Results for crystals of two elements: densities

This page collects calculated densities for 14 crystals of two elements. The calculations used PBEsol+D3 as implemented in Quantum ESPRESSO 7.5. Mean atomic masses come directly from the formulas, not from the calculations.

```
crystal   structure  density (g/cm³)  mean atomic mass (u)
TiAl3        I4/mmm             3.52                 32.20
SiTe2     CdI2 type             5.99                 94.43
SnO          P4/nmm             6.70                 67.35
TiNi      CsCl type             6.92                 53.28
TiMo           Cmmm             7.98                 71.91
MnNi3    Cu3Au type             9.17                 57.75
MoGe2        I4/mmm             9.18                 80.40
PbO          P4/nmm             9.68                111.60
HfC       rock salt            13.06                 95.25
TaRu         P4/mmm            15.36                141.01
AgAu        WC type            15.40                152.42
CuPt           R-3m            16.52                129.31
PdPt           R-3m            17.34                150.75
MnPt3    Cu3Au type            18.73                160.04
```

Sorting by mean atomic mass roughly sorts by density too: a higher mean atomic mass mostly goes with a higher density. The tendency does not hold for SiTe2 and MnNi3. With a mean atomic mass of 94.43 u against 57.75 u, SiTe2 still has a density of 5.99 g/cm³, which is lower than the 9.17 g/cm³ of MnNi3. Although the atoms of SiTe2 are heavier on average than those of MnNi3, they take up more room: 26.18 Å³ against 10.46 Å³ per atom. Density is mean atomic mass over volume per atom, so the larger volume makes SiTe2 the less dense crystal.